Calculated mean nearest-neighbour distance and density of crystals that contain aluminium

This table gives mean nearest-neighbour distance and density for 10 crystals that contain aluminium. Calculations done in UPET at the PET-OMAD-S level. Mean atomic mass here is a formula value, not an output of the runs.

```
crystal       structure  mean nearest-neighbour distance (Å)  mean atomic mass (u)  density (g/cm³)
Al6AsPN4           P3m1                                2.001                  27.0              3.3
AlCo2CuO4          C2/m                                1.881                  34.0              5.8
Sc2AlInN4          Pmm2                                2.164                  36.0              5.5
Y2Al3Ga3N8           Pm                                1.931                  36.2              5.0
Al2B4Sb2AsP3         Cm                                2.109                  42.4              4.2
Al4Ga3As2P5         R3m                                2.378                  44.4              3.5
Al4As3P              Cm                                2.414                  45.5              3.4
Ta3Al3N8           R-3m                                1.975                  52.6              8.1
TiTaNbAl5        P4/mmm                                2.773                  57.1              5.9
Al2NiCuRu2         P4mm                                2.516                  63.1              8.4
```

For mean nearest-neighbour distance, TiTaNbAl5 is at the top with 2.773 Å and AlCo2CuO4 at the bottom with 1.881 Å. Sorting by mean nearest-neighbour distance roughly sorts by mean atomic mass too. A larger mean nearest-neighbour distance mostly goes with a higher mean atomic mass.

One case that does not fit: Sc2AlInN4 against Ta3Al3N8. The mean nearest-neighbour distance of Sc2AlInN4 is larger (2.164 Å against 1.975 Å). Its mean atomic mass is lower (36.0 u against 52.6 u). Al6AsPN4 and Ta3Al3N8 have nearly the same mean nearest-neighbour distance (2.001 Å and 1.975 Å). Their mean atomic masses differ clearly: 27.0 u and 52.6 u.